Calculated values of work function and maximum atomic spin moment are reported here for 9 films that contain vanadium. All calculations used r2SCAN as implemented in the unnamed code. Prior to these calculations, all structures had been relaxed with PBEsol.

<table>
<tr><th>crystal</th><th>crystal structure</th><th>film</th><th>work function (eV)</th><th>max. spin moment of an atom (μB)</th></tr>
<tr><td>V2SO3(100)</td><td>–</td><td>9 Å, S at the surface</td><td>6.11</td><td>1.1</td></tr>
<tr><td>VO2(100)</td><td>rutile</td><td>11.3 Å</td><td>5.97</td><td>1.1</td></tr>
<tr><td>NbVO4(110)</td><td>I4_1md</td><td>9.4 Å</td><td>5.75</td><td>1.5</td></tr>
<tr><td>TiVO4(100)</td><td>P-42_1m</td><td>6.8 Å</td><td>5.51</td><td>1.2</td></tr>
<tr><td>VWO4(100)</td><td>Cmmm</td><td>6.6 Å</td><td>4.69</td><td>1.0</td></tr>
<tr><td>VTl2CS(11-20)</td><td>P-6m2</td><td>6.9 Å</td><td>3.39</td><td>1.0</td></tr>
<tr><td>HfVO4(001)</td><td>P2_1</td><td>14.9 Å</td><td>2.90</td><td>0.9</td></tr>
<tr><td>Sr2VO4(001)</td><td>–</td><td>13 Å, Sr at the surface</td><td>2.02</td><td>0.8</td></tr>
<tr><td>BaSrVO4(001)</td><td>–</td><td>13 Å, Ba at the surface</td><td>1.24</td><td>0.8</td></tr>
</table>

Where the maximum atomic spin moment is larger, the work function is usually larger too. Compared with V2SO3(100), NbVO4(110) has a larger maximum atomic spin moment (1.5 μB against 1.1 μB) but a smaller work function (5.75 eV against 6.11 eV), contrary to the tendency.